Table of net spin moment per atom and density: crystals of three elements

This memo covers 13 crystals of three elements. Their net spin moment per atom and density were calculated with SIESTA using vdW-DF-cx, and the results are tabulated below.

| crystal | structure | net moment per atom (μB) | density (g/cm³) |
|---|---|---|---|
| Co2AgIr | P4/mmm | 1.10 | 13.2 |
| MnPtSb | half-Heusler | 1.34 | 10.4 |
| Mn2CoNi | P2/m | 1.23 | 8.7 |
| RuPbO4 | Cmmm | 0.00 | 8.0 |
| MnBi2Te4 | R-3m | 0.71 | 7.4 |
| NbCr2N3 | Immm | 0.74 | 7.1 |
| CoNiSi | half-Heusler | 0.39 | 6.4 |
| FeCuO2 | C2/m | 0.00 | 5.7 |
| TiIrBr6 | C2/c | 0.12 | 5.7 |
| VSbCl | P3m1 | 0.34 | 5.5 |
| LiIrF6 | R-3 | 0.25 | 5.1 |
| VSnS4 | P2/m | 0.11 | 4.1 |
| Ti2I3Cl3 | Pm | 0.00 | 4.0 |

A larger net spin moment per atom tends to go with a higher density, although not in every case. Compare VSbCl with RuPbO4: net spin moment per atom 0.34 μB against 0.00 μB, density 5.5 g/cm³ against 8.0 g/cm³. Here the larger net spin moment per atom comes with a lower density, contrary to the tendency. Averaged over the 3 crystals that contain manganese, the net spin moment per atom is 1.09 μB. For the others the mean is 0.30 μB.